# Table of density, volume per atom, degree of spin polarisation near the Fermi level and lattice parameter c for crystals of space group P-6m2

Listed below are 11 crystals of space group P-6m2 with their density, volume per atom, degree of spin polarisation near the Fermi level and lattice parameter c, as obtained from PBE+D3(BJ) calculations in the unnamed plane-wave code.

| crystal | density (g/cm³) | volume per atom (Å³) | degree of spin polarisation (%) | c (Å) |
|---|---|---|---|---|
| ZrVS4 | 3.9 | 19.032 | 52.3 | 11.70 |
| TiReS4 | 5.7 | 17.631 | 36.4 | 11.53 |
| VGaSe2S2 | 5.1 | 18.507 | 35.3 | 11.19 |
| VFeSe2S2 | 5.3 | 17.334 | 34.4 | 11.61 |
| RuWO4 | 8.3 | 11.638 | 26.9 | 9.89 |
| VCoSe2S2 | 5.3 | 17.340 | 25.6 | 11.30 |
| TiTeS | 5.4 | 21.420 | 25.0 | 12.75 |
| YVTe2Se2 | 6.0 | 25.318 | 18.6 | 11.78 |
| VBiSe4 | 6.9 | 23.026 | 10.9 | 12.96 |
| NbReS4 | 6.3 | 17.798 | 10.5 | 11.60 |
| ReWSe4 | 9.7 | 19.573 | 8.5 | 12.68 |

The highest degree of spin polarisation near the Fermi level in the table belongs to ZrVS4 (52.3 %), the lowest degree of spin polarisation near the Fermi level to ReWSe4 (8.5 %). The table shows a tendency for the density to be lower in crystals whose degree of spin polarisation near the Fermi level is higher. Against the trend, RuWO4, although its degree of spin polarisation near the Fermi level (26.9 %) is higher than that of YVTe2Se2 (18.6 %), has a density of 8.3 g/cm³, which is higher than the 6.0 g/cm³ of YVTe2Se2. A further exception is TiReS4: its degree of spin polarisation near the Fermi level is higher than that of VCoSe2S2 (36.4 % against 25.6 %), yet its density is higher (5.7 g/cm³ against 5.3 g/cm³). Averaged over the 7 crystals that contain sulfur, the degree of spin polarisation near the Fermi level is 31.4 %. Over the others it is 16.2 %.